A table of lattice parameters c for crystals of space group P3m1 that contain bromine

We report the lattice parameters c of 6 crystals of space group P3m1 that contain bromine, calculated at the MACE-MPA-0 level with MACE. The mean atomic mass comes from the formula alone and needs no calculation.

| crystal | c (Å) | mean atomic mass (u) |
|---|---|---|
| Co2BrN | 6.11 | 53 |
| LiCrAsBr | 6.54 | 53 |
| Cd2AsBr | 7.21 | 95 |
| Hg2PBr | 7.31 | 128 |
| Hg2SbBr | 7.63 | 151 |
| Hg2BiBr | 7.86 | 173 |

Among these crystals, Hg2BiBr has the largest lattice parameter c (7.86 Å) and Co2BrN the smallest (6.11 Å). As a general tendency, the mean atomic mass is higher in crystals whose lattice parameter c is larger. On average, the lattice parameter c is 7.60 Å for the 3 crystals that contain mercury and 6.62 Å for the others.